Calculated with AM05 in VASP 6.6.1, the density, mean nearest-neighbour distance and band gap of 10 crystals of space group P-4m2 are collected in the table below. Mean atomic mass in the table comes from the chemical formula, not from the calculations.

```
crystal     density (g/cm³)  mean nearest-neighbour distance (Å)  mean atomic mass (u)  band gap (eV)
Hg2TeSe                 7.9                                 2.73                151.94            0.0
MnAl2FeSn2              6.7                                 2.56                 67.03            0.0
Ti2Pt2SiGe              9.6                                 2.54                 97.77            0.9
KYCdN2                  4.0                                 2.45                 53.69            0.2
GaBP2                   3.8                                 2.10                 35.62            0.3
LuTaO4                 10.7                                 2.06                 69.99            2.4
Si2GeC                  3.9                                 2.06                 35.20            0.0
HfSn3O8                 8.1                                 2.03                 55.22            1.4
NbInO4                  6.7                                 2.02                 45.29            2.0
NbGaO4                  6.2                                 1.92                 37.77            2.3
```

Crystals with a higher mean atomic mass mostly have a higher density as well, though not in every case. One exception: Hg2TeSe has the higher mean atomic mass (151.94 u against 69.99 u for LuTaO4), yet its density (7.9 g/cm³) is lower than that of LuTaO4 (10.7 g/cm³).

The lower density of Hg2TeSe despite its heavier atoms comes from the space they occupy, 32.1 Å³ per atom against 10.9 Å³ for LuTaO4. At the top of the density range sits LuTaO4 with 10.7 g/cm³. At the bottom is GaBP2 with 3.8 g/cm³. For band gaps, AM05 usually underestimates the measured values.